Here we collect 7 crystals that contain erbium. For each one the table gives the density, net spin moment per atom, mean nearest-neighbour distance and degree of spin polarisation near the Fermi level, calculated with PBEsol using VASP.

| crystal | structure | density (g/cm³) | net moment per atom (μB) | mean nearest-neighbour distance (Å) | degree of spin polarisation (%) |
|---|---|---|---|---|---|
| ErPt4Re | F-43m | 18.71 | 0.8 | 2.751 | 46.21 |
| ErCoAuB2 | I-4m2 | 12.14 | 0.5 | 2.179 | 62.71 |
| ErCoCuB2 | I-4m2 | 9.42 | 0.5 | 2.160 | 64.13 |
| ErCoAgB2 | I-4m2 | 9.74 | 0.5 | 2.169 | 65.16 |
| ErSc | WC type | 6.70 | 0.9 | 3.321 | 72.12 |
| ErAgSn | half-Heusler | 8.80 | 0.9 | 2.890 | 89.84 |
| ErTaO4 | I-4m2 | 7.89 | 0.5 | 2.009 | 100.00 |

Among these crystals, ErPt4Re has the highest density (18.71 g/cm³) and ErSc the lowest (6.70 g/cm³). Crystals with a higher degree of spin polarisation near the Fermi level tend to have a lower density, though not in every case.

The tendency does not hold for ErCoAgB2 and ErCoCuB2. The degree of spin polarisation near the Fermi level of ErCoAgB2 is 65.16 % and that of ErCoCuB2 is 64.13 %, but the density of ErCoAgB2 (9.74 g/cm³) is higher than that of ErCoCuB2 (9.42 g/cm³). Replacing one element by the next heavier member of its group raises the density at each step: ErCoCuB2 9.42 g/cm³, ErCoAgB2 9.74 g/cm³, ErCoAuB2 12.14 g/cm³.